**Calculated elastic constant C12, mean nearest-neighbour distance and elastic constant C11, crystals of three elements**

Calculated values of elastic constant C12, mean nearest-neighbour distance and elastic constant C11 for 14 crystals of three elements are given below. All runs used rigid-ion Morse in LAMMPS 22 Jul 2025.

```json
[
  {"crystal": "Sr4Al6O13", "structure": "I-43m", "C12 (GPa)": 65, "mean nearest-neighbour distance (Å)": 1.889, "C11 (GPa)": 104},
  {"crystal": "MgTiO3", "structure": "R-3", "C12 (GPa)": 128, "mean nearest-neighbour distance (Å)": 1.929, "C11 (GPa)": 324},
  {"crystal": "Cr3FeO6", "structure": "R3", "C12 (GPa)": 167, "mean nearest-neighbour distance (Å)": 1.933, "C11 (GPa)": 391},
  {"crystal": "MgZn5O6", "structure": "R3", "C12 (GPa)": 136, "mean nearest-neighbour distance (Å)": 1.963, "C11 (GPa)": 205},
  {"crystal": "CaZn3O4", "structure": "P3m1", "C12 (GPa)": 92, "mean nearest-neighbour distance (Å)": 1.980, "C11 (GPa)": 148},
  {"crystal": "Mg2ZrO4", "structure": "spinel", "C12 (GPa)": 153, "mean nearest-neighbour distance (Å)": 2.040, "C11 (GPa)": 140},
  {"crystal": "ZrCoO3", "structure": "R-3", "C12 (GPa)": 116, "mean nearest-neighbour distance (Å)": 2.074, "C11 (GPa)": 274},
  {"crystal": "Zr2GeO6", "structure": "P-3m1", "C12 (GPa)": 197, "mean nearest-neighbour distance (Å)": 2.089, "C11 (GPa)": 416},
  {"crystal": "MgCoO2", "structure": "R-3m", "C12 (GPa)": 100, "mean nearest-neighbour distance (Å)": 2.120, "C11 (GPa)": 299},
  {"crystal": "SrTiO3", "structure": "P4/mbm", "C12 (GPa)": 126, "mean nearest-neighbour distance (Å)": 2.124, "C11 (GPa)": 255},
  {"crystal": "Zr4TiO10", "structure": "R-3m", "C12 (GPa)": 174, "mean nearest-neighbour distance (Å)": 2.168, "C11 (GPa)": 456},
  {"crystal": "Ca3Zn2O5", "structure": "R-3m", "C12 (GPa)": 113, "mean nearest-neighbour distance (Å)": 2.243, "C11 (GPa)": 186},
  {"crystal": "SrCaO2", "structure": "P-6m2", "C12 (GPa)": 66, "mean nearest-neighbour distance (Å)": 2.468, "C11 (GPa)": 139},
  {"crystal": "Ba4SrO5", "structure": "I4/m", "C12 (GPa)": 35, "mean nearest-neighbour distance (Å)": 2.652, "C11 (GPa)": 127}
]
```

Zr4TiO10 came out with the highest elastic constant C11 (456 GPa), while Sr4Al6O13 had the lowest elastic constant C11 (104 GPa). A higher elastic constant C12 tended to go with a higher elastic constant C11 in this table. One case ran the other way: Mg2ZrO4, with the higher elastic constant C12 (153 GPa against 100 GPa for MgCoO2), had an elastic constant C11 of 140 GPa, lower than the 299 GPa of MgCoO2.